## Point defects in crystals that contain germanium: maximum gap near the Fermi level and maximum atomic spin moment

The table holds calculated maximum gap near the Fermi level and maximum atomic spin moment. It covers 14 point defects in crystals that contain germanium. The method is PBEsol, and the program is VASP.

```
crystal	crystal structure	defect	max. gap near the Fermi level (eV)	max. spin moment of an atom (μB)
CrGeTe3	–	Ga-doped, sheet, cell of 30 atoms	0.213	3.00
MgGeN2	P3m1	Ge vacancy, +2% biaxial strain in the (0001) plane, cell of 35 atoms	0.370	0.92
MgCoGeO4	Imma	Mg-on-Co antisite, cell of 28 atoms	0.655	2.51
MnGeO3	R-3	Bi-doped, cell of 40 atoms	0.820	4.37
GeSn3O8	R-3	Sn vacancy, cell of 23 atoms	0.843	0.49
GeSnO4	Cmmm	F interstitial, cell of 25 atoms	1.054	0.57
Ti3GeO8	C222	4.17% N	1.531	0.45
SiGe3N4O2	P1	N vacancy (site 1 of 4), cell of 29 atoms	1.554	0.25
SiGeN2O	Cc	H-doped, cell of 30 atoms	1.892	0.28
Na2GeO3	Cmc2_1	B-doped, cell of 36 atoms	2.251	0.39
Mg2SiGeN4	P2_1	S-doped, cell of 32 atoms	2.547	0.19
Hf3GeO8	P-4m2	Hf vacancy (site 2 of 2), cell of 23 atoms	3.246	0.47
LiTaGeO5	C2/c	Ta-on-Ge antisite, cell of 32 atoms	3.751	0.25
SiGeO4	C2	Ga-doped, cell of 36 atoms	3.810	0.17
```

Where the maximum gap near the Fermi level is larger, the maximum atomic spin moment is usually smaller. Compare the Hf vacancy in Hf3GeO8 with the N vacancy in SiGe3N4O2. The maximum gap near the Fermi level of the Hf vacancy in Hf3GeO8, 3.246 eV, is larger than the 1.554 eV of the N vacancy in SiGe3N4O2. The maximum atomic spin moment of the Hf vacancy in Hf3GeO8, 0.47 μB, is larger than the 0.25 μB of the N vacancy in SiGe3N4O2. This goes against the tendency.